## Calculated density and volume per atom of crystals of space group Imm2

GPAW calculations at the rSCAN level were carried out for 8 crystals of space group Imm2, and the resulting density and volume per atom are tabulated below. The column of mean atomic masses is taken from the formulas and does not stem from the calculations.

```
crystal,mean atomic mass (u),density (g/cm³),volume per atom (Å³)
SiGe,50,3.905,21.412
Ti2WMoCN,67,8.877,12.520
Nb2AsP,73,7.261,16.679
GeAs2Te3S,91,5.523,27.375
TaNbAsP,95,9.504,16.587
TiWAs2,95,9.680,16.363
TaNbAs2,106,10.094,17.425
Ta2AsP,117,11.750,16.527
```

The density is mostly higher where the mean atomic mass is higher. Against this trend, the density of GeAs2Te3S (5.523 g/cm³) is lower than that of Ti2WMoCN (8.877 g/cm³), even though the mean atomic mass of GeAs2Te3S (91 u) is higher than that of Ti2WMoCN (67 u). GeAs2Te3S is the less dense of the two, although its atoms are heavier. This is explained by the room they take up: the volume per atom is 27.375 Å³ for GeAs2Te3S against 12.520 Å³ for Ti2WMoCN. Since density is the mean atomic mass divided by the volume per atom, the larger volume outweighs the heavier atoms. The density ranges from 3.905 g/cm³ for SiGe to 11.750 g/cm³ for Ta2AsP. Averaged over the 3 crystals that contain tantalum, the density is 10.449 g/cm³. For the other crystals the average is 7.049 g/cm³.